The minimum optical phonon frequency, maximum zone-centre phonon frequency without LO shift and Fermi velocity of 12 crystals of three elements are listed in the table below. All values were calculated with PBEsol in Quantum ESPRESSO 7.5.

\begin{tabular}{lrrr}
\hline
crystal & min. optical phonon at Γ (cm⁻¹) & max. phonon at Γ, no LO shift (cm⁻¹) & mean Fermi velocity (×10⁵ m/s) \\
\hline
HfAlPd (half-Heusler) & 169 & 246.6 & 1.5 \\
MgSc2Tl (Heusler) & 129 & 250.6 & 2.0 \\
WMoN2 (P3m1) & 93 & 739.3 & 3.7 \\
Ti2IrMo (Heusler) & 176 & 279.7 & 4.0 \\
BaAlSi (P-6m2) & 117 & 416.7 & 4.3 \\
PdRuGe (half-Heusler) & 201 & 256.9 & 4.7 \\
IrWGe2 (Heusler) & 117 & 211.2 & 5.0 \\
ZrZnAg2 (Heusler) & 115 & 185.9 & 5.8 \\
NbAlIr2 (P4/mmm) & 106 & 360.3 & 6.7 \\
Li2GaPt (F-43m) & 154 & 433.2 & 8.8 \\
ZnAlAu (half-Heusler) & 161 & 235.7 & 12.1 \\
MgZnCu2 (Heusler) & 127 & 300.0 & 12.2 \\
\hline
\end{tabular}

The minimum optical phonon frequency and the Fermi velocity do not appear to be related in any systematic way here. The 3 crystals that contain zinc have a mean Fermi velocity of 10.0 ×10⁵ m/s, compared with 4.5 ×10⁵ m/s for the remaining crystals.